This table contains distance to the site's neighbours and change in volume per atom of 10 palladium-doped crystals that contain platinum. The values come from EAM calculations run in LAMMPS 22 Jul 2025.

```
crystal,crystal structure,defect,mean distance to neighbours (Å),change in volume (%)
Ni3Pt,Cu3Au type,"Pd-doped, cell of 32 atoms",2.59,1.46
Cu3Pt,Cu3Au type,"Pd-doped, cell of 32 atoms",2.57,0.68
Al2Pt,antifluorite,"Pd-doped, cell of 24 atoms",2.57,0.65
NiPt,R-3m,"Pd-doped, cell of 32 atoms",2.63,0.17
PtMo3,Pm-3n,"Pd-doped, cell of 32 atoms",2.83,0.11
FePt3,P4/mmm,"Pd-doped, cell of 32 atoms",2.71,-0.05
CuPt7,Fm-3m,"Pd-doped, cell of 32 atoms",2.74,-0.06
TiPt3,P6_3/mmc,"Pd-doped, cell of 32 atoms",2.81,-0.07
AlPt3,Cu3Au type,"Pd-doped, cell of 32 atoms",2.77,-0.08
Au3Pt5,I4/mmm,"Pd-doped, cell of 32 atoms",2.80,-0.51
```

A larger change in volume per atom mostly goes with a smaller distance to the site's neighbours in this table. The tendency does not hold for Pd-doped PtMo3 compared with Pd-doped AlPt3. With change in volume per atom values of 0.11 % and -0.08 %, their distances to the site's neighbours are 2.83 Å and 2.77 Å, so the distance to the site's neighbours of Pd-doped PtMo3 is larger. Pd-doped Ni3Pt has the largest change in volume per atom, at 1.46 %. Pd-doped Au3Pt5 has the smallest, at -0.51 %.